## Crystals that contain silver: calculated maximum zone-centre phonon frequency without LO shift, bulk modulus and formation energy

The table below lists the maximum zone-centre phonon frequency without LO shift, bulk modulus and formation energy of 17 crystals that contain silver, as calculated with PET-OMat-S in UPET.

```
crystal             max. phonon at Γ, no LO shift (cm⁻¹)  bulk modulus (GPa)  formation energy (eV/atom)
Ag2Mo (Immm)                                       170.8              136.68                        0.60
CuAgRu (P3m1)                                      221.4              162.17                        0.33
Ag2AuIr (Pmm2)                                     179.6              149.23                        0.26
Co2CuAg (P3m1)                                     285.1              141.38                        0.22
TaAg5 (C2/m)                                       164.3              108.15                        0.20
Co9CuAg2 (Pm)                                      279.7              158.52                        0.20
NiCu2Ag (I4/mmm)                                   234.3              139.97                        0.12
In2Ni3Ag3 (Pm)                                     200.0              109.28                        0.05
Ta4Co7Ag (C2/m)                                    387.7              202.53                       −0.05
AgAu2Sn (P4/mmm)                                   148.3               88.77                       −0.10
NiAgSe2S2 (P2/m)                                   436.6               72.07                       −0.12
Sc2Nb2AgAu (Cm)                                    269.3              102.61                       −0.12
NiAgPdSn (Amm2)                                    205.4              121.26                       −0.18
Ag2PdSn (Pmmn)                                     161.4               93.29                       −0.20
Y2AgAuSb4 (P-4m2)                                  152.3               67.38                       −0.64
MgAg2SiS4 (Pmn2_1)                                 507.5               55.25                       −0.66
Li4AgCl5 (Immm)                                    336.3               32.81                       −1.67
```

The data indicate that bulk modulus and formation energy tend to increase together. A higher bulk modulus is mostly accompanied by a higher formation energy. One exception is Ta4Co7Ag, compared with Ag2Mo. Although the bulk modulus of Ta4Co7Ag is higher (202.53 GPa against 136.68 GPa), its formation energy (−0.05 eV/atom) is lower than that of Ag2Mo (0.60 eV/atom). A mean bulk modulus of 167.48 GPa is obtained for the 3 crystals that contain cobalt, against 102.78 GPa for all others.